# Elastic constant C11 and lattice parameter c of crystals of space group R3c

The elastic constant C11 and lattice parameter c below were calculated for 9 crystals of space group R3c with rigid-ion Morse, using LAMMPS.

| crystal | C11 (GPa) | c (Å) |
|---|---|---|
| MgSiO3 | 423 | 12.722 |
| ZnSiO3 | 406 | 12.918 |
| ScAlO3 | 408 | 13.619 |
| MgTiO3 | 345 | 13.634 |
| MnSnO3 | 286 | 14.181 |
| NiSnO3 | 318 | 14.196 |
| CoSnO3 | 299 | 14.220 |
| ZrZnO3 | 309 | 14.446 |
| ZrMnO3 | 288 | 14.501 |

In most cases, a crystal with a higher elastic constant C11 has a smaller lattice parameter c. ZrZnO3 and MnSnO3 are an exception. With 309 GPa against 286 GPa, ZrZnO3 has the higher elastic constant C11, yet its lattice parameter c of 14.446 Å is larger than the 14.181 Å of MnSnO3. Mean elastic constant C11: 301 GPa for the 3 crystals that contain tin, 363 GPa for the others.